## Crystals that contain yttrium: formation energy, mean nearest-neighbour distance and band gap

Here we collect 15 crystals that contain yttrium. For each one the table gives the formation energy, mean nearest-neighbour distance and band gap, calculated with r2SCAN using VASP.

```
crystal,structure,formation energy (eV/atom),mean nearest-neighbour distance (Å),band gap (eV)
Y2MgAg2Sn,P3m1,-0.401,2.881,0.0
Y3InP4,Pm-3m,-1.372,2.832,0.0
LaYGe4,P6/mmm,-0.632,2.773,0.0
Y2ScInN4,P2/m,-1.517,2.346,1.2
YSc2N3,P2_1/m,-2.104,2.267,0.4
YAlInN3,Imm2,-0.957,2.177,1.9
LaYZr2O7,Imma,-3.852,2.145,3.9
KYZr2O6,Amm2,-3.462,2.145,4.2
La2YAlO6,P-6m2,-3.598,2.111,4.0
Y2Sc2ZrHfO10,Cm,-3.861,2.083,5.1
YGaO3,R-3c,-2.984,2.017,4.9
Y2AlInO6,R3,-3.210,2.009,4.5
YScAl2O6,Imm2,-3.600,1.934,4.3
LuYP4C4,P4/m,0.265,1.916,0.0
LaYSi2O7,C2,-3.522,1.753,5.3
```

The largest mean nearest-neighbour distance in the table belongs to Y2MgAg2Sn (2.881 Å). The smallest mean nearest-neighbour distance belongs to LaYSi2O7 (1.753 Å). Crystals with a larger mean nearest-neighbour distance tend to have a smaller band gap, though not in every case. An example that breaks the pattern: KYZr2O6 (mean nearest-neighbour distance 2.145 Å, band gap 4.2 eV) and LuYP4C4 (mean nearest-neighbour distance 1.916 Å, band gap 0.0 eV). Although the mean nearest-neighbour distance of KYZr2O6 is larger, its band gap is larger.